# Elastic constant C44, lattice parameter a, elastic constant C33 and Young's modulus of crystals with the wurtzite structure

The table lists 7 crystals with the wurtzite structure with their elastic constant C44, lattice parameter a, elastic constant C33 and Young's modulus. Every value comes from my PBEsol calculations in the unnamed code.

```
crystal	C44 (GPa)	a (Å)	C33 (GPa)	Young's modulus (GPa)
AlP	35.84	3.86	171.48	112.9
AcN	27.19	4.24	82.30	47.0
GaN	91.43	3.18	381.43	270.3
CdTe	11.53	4.58	70.41	37.0
InN	47.88	3.54	222.36	142.9
BN	333.04	2.54	1046.78	873.1
AlN	111.06	3.11	353.27	298.2
```

If you sort the crystals by Young's modulus, you get exactly the same order as when you sort them by elastic constant C44. There are no exceptions.